Calculated lattice parameter c and volume per atom for crystals of space group P-31m that contain carbon

For this comparison I took 9 crystals of space group P-31m that contain carbon and calculated their lattice parameter c and volume per atom with r2SCAN, using the unnamed plane-wave code.

| crystal | c (Å) | volume per atom (Å³) |
|---|---|---|
| Mn2FeC6N6 | 6.409 | 13.315 |
| Mn2FeP6C6 | 7.150 | 16.734 |
| Ta6CN2 | 4.925 | 13.442 |
| V6CN2 | 4.509 | 10.491 |
| W2C | 4.747 | 12.467 |
| Nb2C | 4.948 | 14.047 |
| Nb6CN2 | 4.975 | 13.658 |
| Mo2C | 4.751 | 12.440 |
| Ta2C | 4.906 | 13.791 |

The largest lattice parameter c in the table belongs to Mn2FeP6C6, at 7.150 Å, and the smallest to V6CN2, at 4.509 Å. The lattice parameter c and the volume per atom largely move in step: the larger the one, the larger the other, as a rule. Mn2FeC6N6 and Ta2C break the pattern. With 6.409 Å, Mn2FeC6N6 has the larger lattice parameter c (against 4.906 Å for Ta2C), while its volume per atom of 13.315 Å³ is smaller than the 13.791 Å³ of Ta2C. Here only one element changes, going down a group, and the lattice parameter c shows no steady trend: V6CN2 4.509 Å, Nb6CN2 4.975 Å, Ta6CN2 4.925 Å.